**Calculated density and lattice parameter c of crystals of space group Pnc2**

Using SevenNet-l3i5 as implemented in SevenNet 0.13.0, we computed the density and lattice parameter c of 6 crystals of space group Pnc2. The table below summarizes these values. The column for mean atomic mass is derived from each formula and does not depend on the calculations.

| crystal | density (g/cm³) | mean atomic mass (u) | c (Å) |
|---|---|---|---|
| CsAlSiO4 | 3.49 | 36 | 5.370 |
| TiSiO4 | 4.26 | 23 | 5.179 |
| ScTaO4 | 6.70 | 48 | 5.752 |
| TaAlO4 | 7.24 | 45 | 5.519 |
| HfSnO4 | 8.06 | 60 | 5.765 |
| LuTaO4 | 9.16 | 70 | 5.793 |

Of all the entries, LuTaO4 reaches the largest lattice parameter c, 5.793 Å, whereas TiSiO4 shows the smallest, 5.179 Å. Ordering the table by lattice parameter c gives the same sequence of crystals as ordering it by mean atomic mass. Averaged over the 3 crystals that contain tantalum, the lattice parameter c is 5.688 Å, compared with 5.438 Å for the remaining ones.